Crystals that contain tellurium: density and volume per atom

This table holds calculated values of density and volume per atom for 7 crystals that contain tellurium. The calculations used LDA and were run in SIESTA. The mean atomic mass is not a result of the calculations. It follows directly from the formula.

| crystal | structure | density (g/cm³) | volume per atom (Å³) | mean atomic mass (u) |
|---|---|---|---|---|
| InTe | R-3m | 5.880 | 34.230 | 121 |
| Sb2TeSeS | R3m | 6.046 | 26.484 | 96 |
| GeSnTeSe | Pm | 6.254 | 26.412 | 99 |
| BiSb7Te12 | R3m | 6.907 | 31.164 | 130 |
| LiInBi4Sb4Te14 | P2/m | 7.257 | 30.806 | 135 |
| WMoTe2S2 | Pm | 7.648 | 21.681 | 100 |
| WMo3Te7S | Pm | 8.111 | 23.833 | 116 |

- The volume per atom is largest for InTe at 34.230 Å³ and smallest for WMoTe2S2 at 21.681 Å³.
- Crystals with a larger volume per atom mostly have a lower density.
- BiSb7Te12 and Sb2TeSeS go against this tendency. BiSb7Te12 has the larger volume per atom (31.164 Å³ against 26.484 Å³), yet its density, 6.907 g/cm³, is higher than that of Sb2TeSeS, 6.046 g/cm³.
- For BiSb7Te12, the larger volume per atom is outweighed by heavier atoms. Its mean atomic mass is 130 u, compared with 96 u for Sb2TeSeS, which makes BiSb7Te12 the denser of the two.
- Likewise, LiInBi4Sb4Te14 has a larger volume per atom than GeSnTeSe (30.806 Å³ against 26.412 Å³), and still its density is higher: 7.257 g/cm³ for LiInBi4Sb4Te14, 6.254 g/cm³ for GeSnTeSe.
- The atoms of LiInBi4Sb4Te14 take up more room than those of GeSnTeSe, yet LiInBi4Sb4Te14 has the higher density. This follows from its higher mean atomic mass, 135 u compared with 99 u.

Because LDA usually underestimates volumes slightly, the densities it gives tend to be slightly high.